The following table brings together 13 crystals that contain gold, with shear modulus, maximum zone-centre phonon frequency without LO shift and elastic constant C13 for each, as calculated with MACE-MPA-0 in the program MACE.

| crystal | structure | shear modulus (GPa) | max. phonon at Γ, no LO shift (cm⁻¹) | C13 (GPa) |
|---|---|---|---|---|
| LuAuO2 | P6_3/mmc | 42.5 | 662.7 | 96 |
| ScNiAu2O4 | P-3m1 | 44.5 | 609.2 | 79 |
| Li4Au2SnPb | R3m | 19.5 | 312.4 | 27 |
| AlGaAu | P4mm | 10.8 | 297.1 | 71 |
| Al2Ga2CoAu | R-3m | 33.3 | 287.3 | 71 |
| FeNi4Au2 | R-3m | 56.3 | 262.2 | 108 |
| Hf2CoAuSn2 | R3m | 53.0 | 227.4 | 89 |
| Mn2Au3Ir3 | P-4m2 | 66.5 | 209.4 | 152 |
| Mn2Au3Rh3 | P-4m2 | 60.7 | 200.9 | 134 |
| Co3Au3Ru2 | P4mm | 52.5 | 195.6 | 149 |
| CoAuSn | I4/mmm | 21.0 | 184.0 | 83 |
| GaAu2Sn2Sb | P-4m2 | 5.2 | 137.0 | 55 |
| GdAuSb2 | P4/nmm | 31.4 | 128.2 | 57 |

Broadly speaking, a higher elastic constant C13 goes hand in hand with a higher shear modulus in this table. Not every crystal follows suit. Although Co3Au3Ru2 exceeds FeNi4Au2 in elastic constant C13, with 149 GPa against 108 GPa, its shear modulus of 52.5 GPa is lower than that of FeNi4Au2, which is 56.3 GPa. Also at odds with the trend are CoAuSn and Al2Ga2CoAu. The elastic constant C13 of CoAuSn is higher (83 GPa against 71 GPa for Al2Ga2CoAu), and yet Al2Ga2CoAu shows a shear modulus of 33.3 GPa while that of CoAuSn is 21.0 GPa, so it is CoAuSn whose shear modulus is lower.